Results for crystals that contain nickel: maximum atomic spin moment, formation energy and density of states at the Fermi level

The table lists maximum atomic spin moment, formation energy and density of states at the Fermi level for 9 crystals that contain nickel. I calculated every value with PBE, running GPAW.

```
crystal        structure  max. spin moment of an atom (μB)  formation energy (eV/atom)  DOS at the Fermi level (states/eV per atom)
MnNiPdPt            Pmmm                             3.550                     -0.2199                                          0.8
Fe2Co3Ni              Cm                             2.642                      0.0196                                          1.0
Fe3Ni2              Immm                             2.613                     -0.0136                                          0.9
Mn3CoNi2P3          Amm2                             2.568                     -0.5683                                          0.5
Fe3CoNi2P3          Amm2                             1.683                     -0.4828                                          0.8
Ni2Ru       antifluorite                             1.509                      0.7416                                          1.4
CoNiRu              I4mm                             1.216                      0.1376                                          1.4
CoNiMo              I4mm                             0.997                      0.0561                                          1.1
NiAg                R-3m                             0.280                      0.2758                                          1.0
```

There is a tendency for a higher formation energy to come with a higher density of states at the Fermi level. Compare NiAg with CoNiMo. The formation energy of NiAg is higher (0.2758 eV/atom against 0.0561 eV/atom), and still its density of states at the Fermi level of 1.0 states/eV per atom is lower than that of CoNiMo, which is 1.1 states/eV per atom.